For 10 crystals with the spinel structure, the band gaps were calculated with r2SCAN in GPAW and collected in the table below. The crystal structures had been relaxed beforehand with PBEsol. The mean atomic mass came from the formula alone and needed no calculation.

| crystal | band gap (eV) | mean atomic mass (u) |
|---|---|---|
| ZnAl2O4 | 4.74 | 26.2 |
| Zn2SiO4 | 3.32 | 31.8 |
| CdAl2O4 | 3.37 | 32.9 |
| ZnGa2O4 | 3.18 | 38.4 |
| FeNi2S4 | 0.00 | 43.1 |
| FeCo2S4 | 0.00 | 43.1 |
| ZnIn2O4 | 1.90 | 51.3 |
| In2CdS4 | 1.85 | 67.2 |
| Zr2CuSe4 | 0.00 | 80.3 |
| FeNi2Te4 | 0.00 | 97.7 |

The series ZnAl2O4 4.74 eV, ZnGa2O4 3.18 eV, ZnIn2O4 1.90 eV showed the band gap decreasing steadily as one element moved down its group. The crystals with the higher mean atomic mass generally had the smaller band gap. Compared with FeNi2S4, In2CdS4 had a higher mean atomic mass, 67.2 u against 43.1 u, but a larger band gap, 1.85 eV against 0.00 eV, contrary to the tendency. The 5 crystals that contain oxygen had a mean band gap of 3.30 eV, the others a mean of 0.37 eV.